Entries: 9 crystals that contain gallium. Columns: elastic constant C11, Young's modulus and elastic constant C13, as calculated with SevenNet-0+D3(BJ) in SevenNet.

\begin{tabular}{lrrrr}
\hline
crystal & structure & C11 (GPa) & Young's modulus (GPa) & C13 (GPa) \\
\hline
Ga2In2Se3S & P3m1 & 70.2 & 35.0 & 13.2 \\
Ga7InSe7S & P3m1 & 80.9 & 41.6 & 10.7 \\
AlGa3Sb2As2 & P3m1 & 79.3 & 51.2 & 36.8 \\
Al2GaInSe6 & R3 & 116.7 & 53.6 & 53.0 \\
GaIn4P5 & R3m & 101.0 & 69.1 & 44.4 \\
AlGa4As4P & R3m & 110.4 & 75.5 & 45.9 \\
AlGaCu2O4 & P-3m1 & 249.9 & 154.0 & 108.8 \\
LaYAlGaO6 & R3 & 303.8 & 176.2 & 87.5 \\
AlGaIn2O6 & R-3 & 319.1 & 197.1 & 73.8 \\
\hline
\end{tabular}

In most cases a higher elastic constant C11 comes with a higher elastic constant C13. Not every pair follows this. For AlGaIn2O6 the elastic constant C11 is 319.1 GPa, for AlGaCu2O4 it is 249.9 GPa, yet the elastic constant C13 of AlGaIn2O6, at 73.8 GPa, is lower than the 108.8 GPa of AlGaCu2O4. Crystals that contain oxygen, 3 in all, show a mean elastic constant C13 of 90.0 GPa. For the others the mean is 34.0 GPa.